## Record of bulk moduli for crystals of two elements

This entry records the bulk moduli of 18 crystals of two elements. The values came from r2SCAN calculations run in the unnamed plane-wave code. The mean atomic mass in the table was not calculated in these runs. It follows from the formula.

| crystal | structure | mean atomic mass (u) | bulk modulus (GPa) |
|---|---|---|---|
| RuB2 | Pmmn | 40.9 | 294 |
| WB | Cmcm | 97.3 | 360 |
| TaGa3 | I4/mmm | 97.5 | 143 |
| CoSb3 | skutterudite | 106.1 | 92 |
| AuAl2 | fluorite | 83.6 | 125 |
| MoPt2 | Immm | 162.0 | 294 |
| CrGe | P2_13 | 62.3 | 132 |
| TaRu | P4/mmm | 141.0 | 270 |
| Mo2C | P-3m1 | 68.0 | 283 |
| Mo3Os | Pm-3n | 119.5 | 304 |
| LaBr3 | P6_3/m | 94.7 | 28 |
| Ti3Al | Fm-3m | 42.6 | 114 |
| PrSi2 | I4_1/amd | 65.7 | 70 |
| Co2C | Pnnm | 43.3 | 279 |
| Au5Sn | R32 | 183.9 | 130 |
| Fe3Co | P4/mmm | 56.6 | 197 |
| MoPt3 | Pmm2 | 170.3 | 283 |
| CoGe | P2_13 | 65.8 | 171 |

Of the crystals in the table, WB had the highest bulk modulus (360 GPa) and LaBr3 the lowest bulk modulus (28 GPa). No clear tendency linked the mean atomic mass to the bulk modulus among these crystals. CrGe and Au5Sn had nearly the same bulk modulus (132 GPa and 130 GPa) but clearly different values of mean atomic mass (62.3 u and 183.9 u).